**Calculated formation energy, bulk modulus, shear modulus and volume per atom of crystals that contain hafnium**

Listed in this table are 13 crystals that contain hafnium, together with their formation energy, bulk modulus, shear modulus and volume per atom. All values were calculated with MACE-MPA-0 using MACE.

| crystal | formation energy (eV/atom) | bulk modulus (GPa) | shear modulus (GPa) | volume per atom (Å³) |
|---|---|---|---|---|
| Hf2TiWC4 (C2/m) | -0.762 | 311 | 206 | 11.287 |
| Zr3HfC2N2 (Pmm2) | -1.376 | 260 | 173 | 12.542 |
| HfSi2SnO8 (Cmmm) | -2.639 | 233 | 129 | 10.170 |
| Hf4AlN3 (P6_3/mmc) | -1.444 | 196 | 112 | 13.640 |
| ZrHfTiGeO8 (Pmmm) | -2.985 | 201 | 98 | 11.613 |
| HfVAlC (P3m1) | -0.543 | 148 | 87 | 14.386 |
| Hf3N4 (Fd-3m) | -1.700 | 200 | 76 | 13.124 |
| ZrHfNb2O8 (C2/m) | -3.044 | 203 | 71 | 12.676 |
| Zr2HfTaNb4W4 (Pmm2) | -0.017 | 178 | 66 | 19.027 |
| HfMoS3 (P2_1/m) | -1.128 | 88 | 52 | 18.123 |
| HfFeCoNi (P4mm) | -0.174 | 150 | 45 | 13.846 |
| Hf2Si3GeN8 (Pm) | -0.969 | 153 | 44 | 12.749 |
| HfCoW (Fmmm) | -0.129 | 170 | 44 | 15.742 |

- At the upper end of the range in formation energy stands Zr2HfTaNb4W4, with -0.017 eV/atom. At the lower end stands ZrHfNb2O8, with -3.044 eV/atom.
- A tendency is apparent: the volume per atom is mostly larger in those crystals where the formation energy is higher.
- An exception is found in Hf2TiWC4 and Hf3N4. The formation energy of Hf2TiWC4 is higher (-0.762 eV/atom against -1.700 eV/atom), but its volume per atom, at 11.287 Å³, is smaller than that of Hf3N4, at 13.124 Å³.
- The same irregularity appears in the comparison of HfFeCoNi with HfMoS3. Here the formation energy of HfFeCoNi (-0.174 eV/atom) is higher than that of HfMoS3 (-1.128 eV/atom), and yet the volume per atom of HfFeCoNi is smaller, 13.846 Å³ against 18.123 Å³.
- A mean formation energy of -2.889 eV/atom is found for the 3 crystals that contain oxygen, and one of -0.824 eV/atom for all other crystals in the table.